Calculations with LDA in VASP 6.6.1 give the degree of spin polarisation near the Fermi level, density of states near the Fermi level and maximum atomic spin moment shown here. The set holds 11 crystals of two elements. Before these calculations, the crystal structures had been relaxed with another method, PBE. The mean atomic mass is not a calculated result. It follows from the formula.

| crystal | structure | degree of spin polarisation (%) | mean atomic mass (u) | DOS within 0.2 eV of the Fermi level (states/eV per atom) | max. spin moment of an atom (μB) |
|---|---|---|---|---|---|
| FeB | Pnma | 77 | 33.33 | 0.8 | 1.14 |
| Ni3Pt | R-3m | 75 | 92.79 | 1.8 | 0.67 |
| VPt3 | Cu3Au type | 74 | 159.05 | 1.2 | 1.29 |
| Co2Cu | I4/mcm | 72 | 60.47 | 1.2 | 1.61 |
| Ni3Pt | Cu3Au type | 62 | 92.79 | 1.8 | 0.65 |
| CoCu | C2/m | 62 | 61.24 | 0.9 | 1.49 |
| Ni3Sn | R-3m | 56 | 73.70 | 1.5 | 0.55 |
| LuCo2 | cubic Laves | 46 | 97.61 | 1.4 | 0.94 |
| MnFe7 | P2/m | 42 | 55.73 | 1.1 | 2.18 |
| MnAu2 | I4/mmm | 9 | 149.63 | 0.4 | 3.76 |
| CuRh2 | I4/mcm | 6 | 89.79 | 1.8 | 0.58 |

- In most cases, the density of states near the Fermi level is lower when the maximum atomic spin moment is larger. This is a tendency, not a law.
- Co2Cu goes against this. Its maximum atomic spin moment is larger than that of FeB, 1.61 μB against 1.14 μB. Yet its density of states near the Fermi level is higher: 1.2 states/eV per atom against 0.8 states/eV per atom.
- Look also at Ni3Pt (R-3m) and Ni3Sn. With 0.67 μB, Ni3Pt (R-3m) has the larger maximum atomic spin moment of the two, while Ni3Sn has 0.55 μB. In density of states near the Fermi level, though, Ni3Pt (R-3m) comes out higher, with 1.8 states/eV per atom against 1.5 states/eV per atom for Ni3Sn.